Computed elastic constant C11 and transverse speed of sound for a set of crystals that contain platinum

Calculated values (r2SCAN, VASP 6.6.1) of the elastic constant C11 and transverse speed of sound are tabulated for 9 crystals that contain platinum.

| crystal | structure | C11 (GPa) | transverse speed of sound (km/s) |
|---|---|---|---|
| HgPt | P4/mmm | 227 | 1.369 |
| PtTe2 | Pa-3 | 138 | 1.686 |
| Pt3Ge | Cu3Au type | 287 | 1.706 |
| PtS | rock salt | 284 | 1.827 |
| SrPt2O6 | P-31m | 204 | 2.213 |
| PtW3 | Pm-3n | 616 | 2.369 |
| Pt3Ru | Cu3Au type | 396 | 2.412 |
| Co3PtSi4 | R3 | 356 | 3.179 |
| PtRu3 | Cu3Au type | 528 | 3.696 |

PtRu3 has the highest transverse speed of sound (3.696 km/s) and HgPt the lowest transverse speed of sound (1.369 km/s). A higher elastic constant C11 tends to go with a higher transverse speed of sound, though not in every case.

An exception is Pt3Ge: its elastic constant C11 is higher than that of SrPt2O6 (287 GPa against 204 GPa), yet its transverse speed of sound is lower (1.706 km/s against 2.213 km/s). An exception is also observed between PtW3 and Co3PtSi4. With elastic constant C11 values of 616 GPa and 356 GPa, the higher elastic constant C11 belongs to PtW3. However, the transverse speed of sound of PtW3 (2.369 km/s) is lower than that of Co3PtSi4 (3.179 km/s).